This table gives net spin moment per atom and volume per atom for 9 crystals of space group Pm. The values are not measured. They were calculated with PBE, using VASP 6.6.1. Only the mean atomic mass does not come from the calculations. It is computed from the formula.

```
crystal,net moment per atom (μB),mean atomic mass (u),volume per atom (Å³)
NdCoNi2B4,0.41,45.5,10.57
Co7NiP4,0.00,49.6,10.66
Ni12AsP2,0.00,56.1,11.45
LiAl2FeNi2,0.31,39.0,12.04
Co2CuRu3,0.48,80.8,12.63
Mn4Co4Si3Pb,1.20,62.2,13.16
Cr2Cu9Sb3,0.00,74.4,14.88
Cd4Fe2Te3Se3,0.66,98.4,30.36
Mn2Cd4Te3Se3,0.83,98.3,31.49
```

The volume per atom is largest for Mn2Cd4Te3Se3, at 31.49 Å³, and smallest for NdCoNi2B4, at 10.57 Å³. Crystals with a higher mean atomic mass mostly have a larger volume per atom as well. This is a tendency, not a strict rule.

The tendency does not hold for Co7NiP4 and LiAl2FeNi2. For Co7NiP4, the mean atomic mass is 49.6 u and the volume per atom is 10.66 Å³. For LiAl2FeNi2, they are 39.0 u and 12.04 Å³. So Co7NiP4 has the higher mean atomic mass but the smaller volume per atom. Split the table in two groups. The 4 crystals that contain nickel have a mean volume per atom of 11.18 Å³, and all others have a mean of 20.50 Å³.